For 12 crystals of space group R-3m that contain sulfur, I ran PET-OMat-S calculations in UPET and collected the transverse speeds of sound in the table below. The mean atomic mass column needs no calculation, since it is fixed by the formula.

```json
[
  {"crystal": "CdPb3S4", "mean atomic mass (u)": 107.8, "transverse speed of sound (km/s)": 1.7},
  {"crystal": "TiSn3S8", "mean atomic mass (u)": 55.0, "transverse speed of sound (km/s)": 2.6},
  {"crystal": "CdSnS2", "mean atomic mass (u)": 73.8, "transverse speed of sound (km/s)": 2.0},
  {"crystal": "Cr3AlCd2S8", "mean atomic mass (u)": 47.4, "transverse speed of sound (km/s)": 2.6},
  {"crystal": "Co3Ge2S2", "mean atomic mass (u)": 55.2, "transverse speed of sound (km/s)": 3.1},
  {"crystal": "CsLaS2", "mean atomic mass (u)": 84.0, "transverse speed of sound (km/s)": 2.2},
  {"crystal": "PbSnS2", "mean atomic mass (u)": 97.5, "transverse speed of sound (km/s)": 2.1},
  {"crystal": "In2TeS", "mean atomic mass (u)": 97.3, "transverse speed of sound (km/s)": 1.5},
  {"crystal": "Pb5SeS4", "mean atomic mass (u)": 124.3, "transverse speed of sound (km/s)": 1.9},
  {"crystal": "Pb5TeS4", "mean atomic mass (u)": 129.2, "transverse speed of sound (km/s)": 1.8},
  {"crystal": "Al2TeS", "mean atomic mass (u)": 53.4, "transverse speed of sound (km/s)": 2.4},
  {"crystal": "Zn2Cr3AlS8", "mean atomic mass (u)": 40.7, "transverse speed of sound (km/s)": 3.2}
]
```

The transverse speed of sound ranges from 1.5 km/s for In2TeS up to 3.2 km/s for Zn2Cr3AlS8. There is a tendency for the mean atomic mass to be lower where the transverse speed of sound is higher. Pb5SeS4 has a higher transverse speed of sound than In2TeS (1.9 km/s vs. 1.5 km/s), yet the mean atomic mass of Pb5SeS4 is higher: 124.3 u vs. 97.3 u. The trend also fails for Co3Ge2S2 and Al2TeS. For Co3Ge2S2 the transverse speed of sound is 3.1 km/s, against 2.4 km/s for Al2TeS, so its transverse speed of sound is higher. Its mean atomic mass, however, is higher: 55.2 u compared with 53.4 u. Of these crystals, 3 contain aluminium. Their mean transverse speed of sound is 2.7 km/s, while the others have a mean of 2.1 km/s.